For 17 nickel vacancies, we calculated the density of states near the Fermi level, maximum shift of a host atom, defect formation energy and maximum atomic spin moment with PBEsol in the unnamed code, and the results are collected in the table below.

| crystal | crystal structure | defect | DOS within 0.4 eV of the Fermi level (states/eV per atom) | max. shift of a host atom (Å) | defect formation energy (eV) | max. spin moment of an atom (μB) |
|---|---|---|---|---|---|---|
| HfCoNiSi2 | I-4m2 | Ni vacancy, cell of 24 atoms | 0.60 | 0.31 | 1.14 | 0.000 |
| FeNiP | P-62m | Ni vacancy, cell of 26 atoms | 0.65 | 0.17 | 0.86 | 1.429 |
| MnNiP | P-62m | Ni vacancy, cell of 26 atoms | 0.68 | 0.12 | 1.16 | 2.317 |
| MnFe2Ni6Pd3 | Pm | Ni vacancy (next to 2 Fe, 2 Mn, 4 Ni and 4 Pd), cell of 23 atoms | 0.79 | 0.10 | 1.60 | 3.505 |
| MnFeCoNi5 | P4/mmm | Ni vacancy (next to 2 Co, 2 Fe, 2 Mn and 6 Ni), cell of 31 atoms | 0.96 | 0.07 | 2.14 | 3.126 |
| FeNi | Fmmm | Ni vacancy (next to 7 Fe and 5 Ni), cell of 31 atoms | 0.99 | 0.08 | 1.92 | 2.693 |
| Mn2Ni5Pt | P4/mmm | Ni vacancy (next to 4 Mn and 8 Ni), cell of 31 atoms | 1.03 | 0.04 | 2.10 | 3.191 |
| Fe7Ni | Cmmm | Ni vacancy, cell of 31 atoms | 1.04 | 0.09 | 1.96 | 2.482 |
| AlCoNiCu | I-4m2 | Ni vacancy, cell of 31 atoms | 1.06 | 0.04 | 1.36 | 0.745 |
| In2Ni9Sb | P4/mmm | Ni vacancy (site 4 of 4), cell of 47 atoms | 1.08 | 0.12 | 1.03 | 0.137 |
| LaNi5 | P6/mmm | Ni vacancy (6-fold site), cell of 35 atoms | 1.09 | 0.20 | 0.57 | 0.316 |
| FeNi4Pd2Pt | Pmm2 | Ni vacancy (site 4 of 4), −0.5% biaxial strain in the (010) plane, cell of 31 atoms | 1.11 | 0.07 | 1.57 | 2.962 |
| FeCoNi6 | P4/mmm | Ni vacancy (next to 4 Co and 8 Ni), cell of 31 atoms | 1.15 | 0.04 | 1.85 | 2.801 |
| MnZnNi6 | P4/mmm | Ni vacancy (site 2 of 2), cell of 31 atoms | 1.25 | 0.09 | 1.78 | 3.063 |
| AlNi7 | Fm-3m | Ni vacancy (next to 12 Ni), cell of 31 atoms | 1.26 | 0.02 | 1.78 | 0.598 |
| CoNi9Pd2 | P4/mmm | Ni vacancy (site 2 of 4), cell of 47 atoms | 1.41 | 0.10 | 1.30 | 1.835 |
| Ni8Ge | I4/mmm | Ni vacancy (next to 2 Ge and 10 Ni), cell of 26 atoms | 1.48 | 0.05 | 1.15 | 0.392 |

Of all entries, the Ni vacancy in MnFeCoNi5 has the highest defect formation energy (2.14 eV) and the Ni vacancy in LaNi5 the lowest (0.57 eV). A larger maximum atomic spin moment is, for most entries, accompanied by a higher defect formation energy. For the Ni vacancy in MnFe2Ni6Pd3 and the Ni vacancy in Fe7Ni, the trend does not hold: the maximum atomic spin moment is 3.505 μB for the Ni vacancy in MnFe2Ni6Pd3 and 2.482 μB for the Ni vacancy in Fe7Ni, whereas the defect formation energy is 1.60 eV and 1.96 eV, respectively, so the defect formation energy of the Ni vacancy in MnFe2Ni6Pd3 is lower. All defects considered are neutral. Their energies are given for atoms exchanged with the pure elements.